Listed below are 13 crystals that contain carbon together with their volume per atom and longitudinal speed of sound, as calculated in UPET at the PET-OMAD-S level. Unlike the other columns, the mean atomic mass is fixed by the formula and was not computed.

```
crystal           mean atomic mass (u)  volume per atom (Å³)  longitudinal speed of sound (km/s)
Nb2C (P-3m1)                      65.9                 13.83                                 5.8
Hf3CN2 (C2/m)                     95.9                 11.66                                 5.9
Ta4BC (P4/mcc)                   124.4                 13.03                                 5.3
NbW2CN2 (P-6m2)                   83.4                 10.35                                 6.8
TaWCN (P31m)                      97.7                 10.52                                 6.4
HfAlWC (P-6m2)                   100.3                 14.39                                 5.2
TiRuMo2CN (Imm2)                  61.1                 11.76                                 6.7
V2W2B3C (Cm)                      64.3                  9.40                                 7.1
VGaC2 (P3m1)                      36.2                 11.65                                 6.8
W2C (CdI2 type)                  126.6                 12.36                                 5.2
HfTaAlC (P-3m1)                   99.6                 15.16                                 5.1
Hf2NbC3 (I4/mmm)                  81.0                 11.79                                 6.4
Si2Ge3C (Cm)                      47.7                 18.85                                 5.7
```

As a general trend, a crystal with a higher longitudinal speed of sound tends to have a smaller volume per atom. One case running against this is Si2Ge3C, whose longitudinal speed of sound (5.7 km/s) exceeds that of W2C (5.2 km/s) while its volume per atom (18.85 Å³) is larger than that of W2C (12.36 Å³).